# Calculated band gap, electron affinity and ionisation energy of single layers

In the table, 7 single layers appear with their band gap, electron affinity and ionisation energy. Each value was calculated with RPBE in PySCF. Before these calculations, the crystal structures had been relaxed with PBEsol.

| crystal | band gap (eV) | electron affinity (eV) | ionisation energy (eV) |
|---|---|---|---|
| Ti2SeS3 | 0.454 | 5.822 | 6.3 |
| PdPtTe2S2 | 1.071 | 3.679 | 4.8 |
| WMo2Te6 | 1.171 | 3.537 | 4.7 |
| W2MoTe6 | 1.198 | 3.442 | 4.6 |
| PdPtSe2S2 | 1.205 | 3.904 | 5.1 |
| MoTe2 | 1.215 | 3.559 | 4.8 |
| WTe2 | 1.245 | 3.327 | 4.6 |

The 3 crystals that contain sulfur had a mean ionisation energy of 5.4 eV, against 4.7 eV for the rest. On the whole, the ionisation energy was higher where the electron affinity was larger.